## Crystals of three elements and their volume per atom, density and minimum optical phonon frequency

For 11 crystals of three elements, the volume per atom, density and minimum optical phonon frequency given below were obtained from PET-MAD-S 1.6 calculations carried out in UPET 0.3.1.

| crystal | structure | volume per atom (Å³) | density (g/cm³) | min. optical phonon at Γ (cm⁻¹) |
|---|---|---|---|---|
| TaVSi2 | R-3m | 15.5 | 7.695 | 156.22 |
| AlInCu | Fmmm | 16.9 | 6.720 | 70.95 |
| Cd8Se5S3 | C2/m | 21.9 | 6.597 | 40.35 |
| KTlI2 | P-3m1 | 44.3 | 4.662 | 37.71 |
| InAu3Pd4 | P-3m1 | 19.4 | 12.111 | 31.44 |
| In4Br3Cl | Cmmm | 30.5 | 5.000 | -35.58 |
| Ga2GeTe4 | R-3m | 27.0 | 6.351 | -36.13 |
| Zn6AsP3 | R-3m | 18.5 | 5.038 | -37.14 |
| CsScCl4 | P4_2/nmc | 38.4 | 2.302 | -41.59 |
| MgAu4S6 | R-3m | 26.2 | 5.779 | -60.92 |
| Zr4Ta3N7 | C2/m | 11.5 | 10.373 | -70.95 |

A larger volume per atom is, for most entries, accompanied by a lower density. The trend does not hold for Cd8Se5S3 and Zn6AsP3. Although the volume per atom of Cd8Se5S3, 21.9 Å³, is larger than that of Zn6AsP3, 18.5 Å³, the density of Cd8Se5S3 (6.597 g/cm³) is higher than that of Zn6AsP3 (5.038 g/cm³).

Although Cd8Se5S3 has the larger volume per atom, it is the denser of the two, because its atoms are heavier on average: 87 u against 56 u for Zn6AsP3. Since density is the mean atomic mass divided by the volume per atom, this accounts for the difference entirely. The density ranges from 2.302 g/cm³ for CsScCl4 to 12.111 g/cm³ for InAu3Pd4. Where the table gives a negative phonon frequency, the frequency is imaginary. The corresponding structure is therefore not stable in this form.